**Table of Debye temperature and minimum optical phonon frequency for crystals of space group P3m1 that contain nitrogen**

The table below lists the Debye temperature and minimum optical phonon frequency of 10 crystals of space group P3m1 that contain nitrogen, calculated with r2SCAN in VASP.

\begin{tabular}{lrr}
\hline
crystal & elastic Debye temperature (K) & min. optical phonon at Γ (cm⁻¹) \\
\hline
In3P2N & 304 & 46.8 \\
InBSbN & 362 & 67.7 \\
Ga3P2N & 458 & 76.3 \\
Al3AsPN & 487 & 86.4 \\
Al3P2N & 599 & 99.9 \\
YScInN3 & 592 & 106.2 \\
GaB2PN2 & 807 & 176.5 \\
AlB2PN2 & 1035 & 209.6 \\
B2PN & 1255 & 286.4 \\
AlBN2 & 1090 & 318.2 \\
\hline
\end{tabular}

The minimum optical phonon frequency is highest for AlBN2 and lowest for In3P2N, at 318.2 cm⁻¹ and 46.8 cm⁻¹ respectively. In general, the higher the Debye temperature, the higher the minimum optical phonon frequency, although the trend is not strict.

The trend does not hold for every pair. Al3P2N has the higher Debye temperature (599 K against 592 K), yet its minimum optical phonon frequency is lower than that of YScInN3 (99.9 cm⁻¹ against 106.2 cm⁻¹). For the 5 entries that contain boron, the minimum optical phonon frequency averages 211.7 cm⁻¹. For all other entries it averages 83.1 cm⁻¹. The series Al3P2N 99.9 cm⁻¹, Ga3P2N 76.3 cm⁻¹, In3P2N 46.8 cm⁻¹ varies only one element down a group of the periodic table. The minimum optical phonon frequency falls at every step.